Minimum direct gap and volume per atom calculated for crystals that contain hafnium

For 8 crystals that contain hafnium, the minimum direct gap and volume per atom were obtained from r2SCAN calculations in VASP 6.6.1 and are collected in the following table. The values of the mean atomic mass follow from the formula of each crystal and are not computed quantities.

| crystal | minimum direct gap (eV) | volume per atom (Å³) | mean atomic mass (u) |
|---|---|---|---|
| HfSi2SnO8 (Cmmm) | 3.65 | 9.982 | 40 |
| ZrHfTi2O8 (Imm2) | 2.91 | 11.540 | 41 |
| Li2HfN2 (P-3m1) | 3.17 | 9.828 | 44 |
| ZrHfGe2O6 (P4mm) | 2.18 | 13.797 | 51 |
| YHfNO2 (Pmma) | 1.47 | 13.476 | 63 |
| SrHfS3 (P3m1) | 1.78 | 23.446 | 72 |
| HfPbO3 (R3m) | 3.49 | 14.224 | 87 |
| HfSeS (R3m) | 0.62 | 24.402 | 97 |

A higher mean atomic mass is generally accompanied by a larger volume per atom, although the trend is not strict. An exception is found for Li2HfN2 and HfSi2SnO8. The mean atomic mass of Li2HfN2 is higher (44 u against 40 u), yet its volume per atom is smaller (9.828 Å³ against 9.982 Å³). Of all entries, HfSeS shows the largest volume per atom (24.402 Å³) and Li2HfN2 the smallest (9.828 Å³). The 5 crystals that contain oxygen have a mean volume per atom of 12.604 Å³, compared with 19.225 Å³ for the others. Calculations of this kind do not establish whether all of these crystals can be made, and some of them exist only on paper.